### Density and mean nearest-neighbour distance calculated for crystals of space group Cmmm that contain sulfur

For this part of the report, 11 crystals of space group Cmmm that contain sulfur were calculated with PET-OMat-S in UPET 0.3.1, and their density and mean nearest-neighbour distance are given in the table. The mean atomic mass followed from the formula and was therefore not one of the calculated results.

```
crystal     mean atomic mass (u)  density (g/cm³)  mean nearest-neighbour distance (Å)
Mg4TeSeS2                  45.99              3.6                                 2.72
NbCrS4                     45.52              3.9                                 2.37
Sn4SeS3                    81.25              5.3                                 2.93
Ge4SeS3                    58.21              4.6                                 2.73
ZrMoS4                     52.57              4.1                                 2.44
Pb4SeS3                   125.49              7.5                                 3.01
ZrHfS4                     66.33              4.8                                 2.52
NbVS4                      45.35              3.9                                 2.38
Cd3PbS4                    84.08              6.2                                 2.77
Sr3HfSn2S9                 64.49              4.2                                 2.64
Zr3S4                      57.42              4.9                                 2.58
```

When the crystals were compared, those with a larger mean nearest-neighbour distance mostly also had a higher mean atomic mass. Mg4TeSeS2 and ZrHfS4 went against this. With 2.72 Å, Mg4TeSeS2 had a larger mean nearest-neighbour distance than ZrHfS4, which had 2.52 Å. Even so, the mean atomic mass of Mg4TeSeS2, 45.99 u, was lower than that of ZrHfS4, 66.33 u. Pb4SeS3 came out with the largest mean nearest-neighbour distance, 3.01 Å, and NbCrS4 with the smallest mean nearest-neighbour distance, 2.37 Å.